## Outward shift of the neighbours, defect formation energy and maximum shift of a host atom across point defects in crystals that contain silicon

Values for outward shift of the neighbours, defect formation energy and maximum shift of a host atom of 12 point defects in crystals that contain silicon come from PET-OMat-S+D3(BJ) calculations run in UPET 0.3.1.

```
crystal     crystal structure                                               defect  mean outward shift of neighbours (Å)  defect formation energy (eV)  max. shift of a host atom (Å)
CrSiTe3                     –           Cr-on-Si antisite, sheet, cell of 30 atoms                                -0.088                         1.272                            0.6
SiGeSnN4               P2_1/m                  Si-on-Ge antisite, cell of 28 atoms                                -0.089                        -2.343                            0.1
V6PtSi                   Pm-3                   V-on-Si antisite, cell of 32 atoms                                 0.010                         1.699                            0.0
SnSiO4                   Cmmm                         Si vacancy, cell of 23 atoms                                 0.197                        13.316                            0.3
CoSi                    P2_13                         Si vacancy, cell of 31 atoms                                -0.024                         1.172                            0.1
Si3Ge3N8                 Imm2           Si vacancy (6-fold site), cell of 27 atoms                                 0.369                         9.068                            0.6
ZnSiN2                   P3m1                         Zn vacancy, cell of 35 atoms                                 0.001                         3.550                            0.1
Si2GeSn3N8                 Pm           Sn vacancy (site 2 of 3), cell of 27 atoms                                 0.027                         7.965                            0.3
ZrPtSi                   Pnma                         Zr vacancy, cell of 23 atoms                                -0.034                         4.208                            0.1
Si6GeC5                  P31m           Si vacancy (site 1 of 3), cell of 35 atoms                                 0.030                         2.606                            1.8
TiSiC2                   P3m1  C vacancy (next to 3 Si and 1 Ti), cell of 35 atoms                                -0.005                         1.700                            0.3
SiO2                     Ima2            O vacancy (site 3 of 3), cell of 35 atoms                                -0.317                         1.168                            0.3
```

The defect formation energy and the outward shift of the neighbours tend to move together: higher defect formation energy, larger outward shift of the neighbours. One exception is the Zr vacancy in ZrPtSi. Its defect formation energy is higher than that of the V-on-Si antisite in V6PtSi (4.208 eV vs 1.699 eV), but its outward shift of the neighbours is smaller (-0.034 Å vs 0.010 Å). The Si vacancy in SnSiO4 tops the table in defect formation energy with 13.316 eV, while the Si-on-Ge antisite in SiGeSnN4 sits at the bottom with -2.343 eV.

These are neutral defects. Atoms added or removed are taken from or put into the pure elements.